### Results for point defects in crystals that contain boron: distance to the site's neighbours, change in volume per atom and gap between filled and empty levels

The distance to the site's neighbours, change in volume per atom and gap between filled and empty levels in the following table are calculated values. They were obtained with r2SCAN in the unnamed plane-wave code for 16 point defects in crystals that contain boron.

| crystal | crystal structure | defect | mean distance to neighbours (Å) | change in volume (%) | gap between filled and empty levels (eV) |
|---|---|---|---|---|---|
| AlAg2BS4 | I-4 | In-doped, cell of 40 atoms | 2.44 | 4.057 | 2.3 |
| CuBSe2 | I-42d | Ag-doped, cell of 40 atoms | 2.54 | 1.385 | 1.7 |
| BC2N | P222_1 | P-doped, −0.8% biaxial strain in the (010) plane, cell of 32 atoms | 1.75 | 2.175 | 1.7 |
| SiB3 | Imma | S-doped, cell of 32 atoms | 1.91 | 0.839 | 0.9 |
| Al2GaB3N6 | P3m1 | Si-doped, cell of 48 atoms | 1.83 | 1.991 | 0.6 |
| ScB3O6 | C2 | Pb-doped, cell of 40 atoms | 2.34 | 1.851 | 0.5 |
| AlBN2 | P3m1 | 25% Si | 1.87 | 5.859 | 0.3 |
| Mg3BN3 | P4/mmm | Ge-doped, cell of 56 atoms | 1.79 | 1.297 | 0.0 |
| BAs | zinc blende | Ge-doped, cell of 54 atoms | 2.31 | 2.117 | 0.0 |
| AlInB2P4 | Amm2 | Si-doped, cell of 32 atoms | 2.28 | -0.785 | 0.0 |
| B | R-3m | Te-doped, cell of 48 atoms | 2.21 | 5.995 | 0.0 |
| Ga2BP3 | Cc | S-doped, cell of 36 atoms | 2.04 | -0.126 | 0.0 |
| GaBO3 | R-3c | Be-doped, cell of 40 atoms | 1.52 | 0.753 | 0.0 |
| InBO3 | R-3c | F-doped, cell of 40 atoms | 1.44 | 2.586 | 0.0 |
| InB3Sb2P2 | R3m | Cd-doped, cell of 32 atoms | 2.46 | -0.837 | 0.0 |
| BP | wurtzite | Hg-doped, cell of 72 atoms | 2.32 | 2.455 | 0.0 |

If you sort the crystals by distance to the site's neighbours, the gap between filled and empty levels column shows no clear pattern. Compare In-doped AlAg2BS4 and Cd-doped InB3Sb2P2. Their distance to the site's neighbours is almost equal, at 2.44 Å and 2.46 Å, while the gap between filled and empty levels is 2.3 eV for In-doped AlAg2BS4 and 0.0 eV for Cd-doped InB3Sb2P2. The largest distance to the site's neighbours in the table belongs to Ag-doped CuBSe2 and the smallest distance to the site's neighbours to F-doped InBO3. Averaged over the 3 crystals that contain oxygen, the distance to the site's neighbours comes to 1.77 Å. The other crystals average 2.13 Å.